For 6 point defects in crystals that contain caesium, the distance to the site's neighbours and change in volume per atom were calculated with SevenNet-0+D3(BJ). The calculations were performed with SevenNet, and the results are collected in the table.

| crystal | crystal structure | defect | mean distance to neighbours (Å) | change in volume (%) |
|---|---|---|---|---|
| CsAlO2 | Fd-3m | Ge-doped, cell of 32 atoms | 1.7635 | 0.4 |
| Cs2SrV4O12 | P4/mmm | 4.17% F | 1.9765 | -0.1 |
| Cs2CuAuO2 | C2/m | Pb-doped, cell of 36 atoms | 2.2364 | 1.4 |
| Cs3P2Cl9 | P-3m1 | As-doped, cell of 28 atoms | 2.4576 | 0.8 |
| CsMgCl3 | P6_3/mmc | Br-doped, cell of 30 atoms | 2.6964 | 0.9 |
| CsCl | rock salt | Te-doped, cell of 32 atoms | 3.5802 | 2.8 |

With 3.5802 Å, Te-doped CsCl has the largest distance to the site's neighbours of all crystals in the table, whereas the distance to the site's neighbours of Ge-doped CsAlO2 is smallest, at 1.7635 Å. Where the distance to the site's neighbours is larger, the change in volume per atom is mostly larger too. One deviation from the trend is found when Cs2SrV4O12 with 4.17% F is compared with Ge-doped CsAlO2: with a larger distance to the site's neighbours (1.9765 Å against 1.7635 Å), Cs2SrV4O12 with 4.17% F nevertheless has a change in volume per atom that is smaller (-0.1 % against 0.4 %). When the crystals are divided according to whether they contain chlorine, the mean distance to the site's neighbours is 2.9114 Å for the 3 that do and 1.9921 Å for those that do not.